Results for films that contain oxygen: minimum direct gap, ionisation energy and electron affinity

Entries: 12 films that contain oxygen. Columns: minimum direct gap, ionisation energy and electron affinity, as calculated with LAK in VASP. Structures were relaxed beforehand with PBE.

| crystal | crystal structure | film | minimum direct gap (eV) | ionisation energy (eV) | electron affinity (eV) |
|---|---|---|---|---|---|
| CO2(100) | P4_12_12 | 8.2 Å | 5.833 | 9.9 | 4.138 |
| GeO2(100) | rutile | 9.0 Å | 2.780 | 9.0 | 6.213 |
| MgSiO3(100) | C2/m | 12.6 Å | 5.463 | 8.1 | 2.822 |
| TaAlO4(110) | C2/m | 7.2 Å | 4.596 | 7.6 | 2.999 |
| Al2O3(10-11) | R-3c | 4.0 Å | 4.067 | 7.5 | 3.554 |
| NbVO5(100) | Pmn2_1 | 9.3 Å | 2.260 | 7.2 | 4.988 |
| LiAlO2(001) | P4_12_12 | 9.4 Å | 4.364 | 6.7 | 2.305 |
| SnO2(001) | I4_1/amd | 15.6 Å | 0.485 | 6.7 | 6.281 |
| Ag2SO4(001) | Fddd | 12.3 Å | 1.804 | 6.6 | 4.789 |
| Ag2CO3(001) | P2_1/m | 15.0 Å | 1.288 | 6.4 | 5.254 |
| Ta2O5(010) | Cmmm | 19.7 Å | 2.387 | 5.9 | 4.401 |
| Y2Si3N4O3(100) | P-42_1m | 11.5 Å | 2.079 | 4.7 | 2.665 |

CO2(100) has the highest ionisation energy (9.9 eV), Y2Si3N4O3(100) the lowest (4.7 eV). In most cases a larger minimum direct gap comes with a higher ionisation energy. Ta2O5(010) and SnO2(001) run against this: Ta2O5(010) has the larger minimum direct gap (2.387 eV against 0.485 eV), yet its ionisation energy is lower, 5.9 eV against 6.7 eV.